Here we look at 7 crystals of two elements. For each one the table gives density, shear modulus and transverse speed of sound, calculated with AM05 using SIESTA 5.4.2.

```
crystal    structure  density (g/cm³)  shear modulus (GPa)  transverse speed of sound (km/s)
ZrO2        P4_2/nmc              6.1                   80                               3.6
Fe3Au     Cu3Au type             11.9                   72                               2.5
CaPd2    cubic Laves              7.7                   46                               2.5
BaO        rock salt              6.0                   41                               2.6
InP         wurtzite              4.7                   32                               2.6
GaSb        wurtzite              5.4                   31                               2.4
AgBr     zinc blende              5.2                    4                               0.9
```

Of all the crystals here, Fe3Au has the highest density, with 11.9 g/cm³. The lowest density is found for InP, with 4.7 g/cm³. Compare the columns for shear modulus and density. Where the shear modulus is higher, the density is mostly higher too. The tendency does not hold everywhere. Take ZrO2 and Fe3Au. The shear modulus of ZrO2 is 80 GPa and that of Fe3Au is 72 GPa, so ZrO2 has the higher shear modulus. Even so, the density of ZrO2 is lower than that of Fe3Au, 6.1 g/cm³ compared with 11.9 g/cm³.